## Point defects in crystals that contain germanium: outward shift of the neighbours and maximum shift of a host atom

Calculated values of the outward shift of the neighbours and maximum shift of a host atom for 11 point defects in crystals that contain germanium are collected in the table. The calculations used GFN1-xTB in tblite 0.8.0.

| crystal | crystal structure | defect | mean outward shift of neighbours (Å) | max. shift of a host atom (Å) |
|---|---|---|---|---|
| SiGe2 | F222 | Si-on-Ge antisite (next to 2 Ge and 2 Si), −1% biaxial strain in the (110) plane, cell of 30 atoms | -0.04 | 0.04 |
| Si2Ge3Sn | P3m1 | Si-on-Ge antisite (next to 3 Si and 1 Sn), cell of 24 atoms | -0.04 | 0.04 |
| SiGe3 | P3m1 | Si-on-Ge antisite (next to 3 Ge and 1 Si), cell of 36 atoms | -0.03 | 0.04 |
| SiGe4Sn3 | P3m1 | Ge-on-Si antisite, cell of 32 atoms | 0.03 | 0.04 |
| Si3Ge5Sn2 | Cm | Ge-on-Si antisite (site 2 of 3), cell of 30 atoms | 0.03 | 0.05 |
| Si5GeSn2 | Amm2 | Si-on-Ge antisite, cell of 32 atoms | -0.05 | 0.12 |
| Ge7Sn | I-42m | Sn-on-Ge antisite (site 2 of 3), cell of 32 atoms | 0.14 | 0.15 |
| Ge3Sn | P-4m2 | Sn-on-Ge antisite (next to 4 Ge), cell of 32 atoms | 0.16 | 0.16 |
| SiGe | Cm | Ge vacancy (site 4 of 6), cell of 35 atoms | -0.05 | 0.27 |
| SiGe2Sn | P3m1 | Ge vacancy (site 2 of 4), cell of 31 atoms | -0.03 | 0.48 |
| SiGeSn | P3m1 | Ge vacancy (next to 4 Si), cell of 23 atoms | -0.56 | 1.57 |

The outward shift of the neighbours and the maximum shift of a host atom show no clear relation in this table.